### Table of volume per atom and band gap for crystals of two elements

Below you find the volume per atom and band gap for 11 crystals of two elements. The numbers are calculated values. We used SCAN+rVV10 in VASP.

```
crystal    structure  volume per atom (Å³)  band gap (eV)
ScN      zinc blende                 14.47           2.77
Ta3Nb          Fm-3m                 17.54           0.00
Pt2Si         I4/mmm                 14.89           0.00
CaF2        fluorite                 13.34           7.90
GeTe            P3m1                 30.25           0.00
TiSe5           Cmcm                 24.19           0.00
HfO2        P4_2/nmc                 10.82           5.26
V2O5          P2_1/m                 11.03           1.73
Se2C          rutile                 30.08           2.42
InBi     zinc blende                 37.18           0.00
SeO2            Aea2                 15.36           1.50
```

The band gap and the volume per atom mostly move in opposite directions here. Where the band gap is larger, the volume per atom is usually smaller. Se2C and Pt2Si break the pattern. Se2C has the larger band gap, at 2.42 eV against 0.00 eV. Its volume per atom, 30.08 Å³, is larger than the 14.89 Å³ of Pt2Si.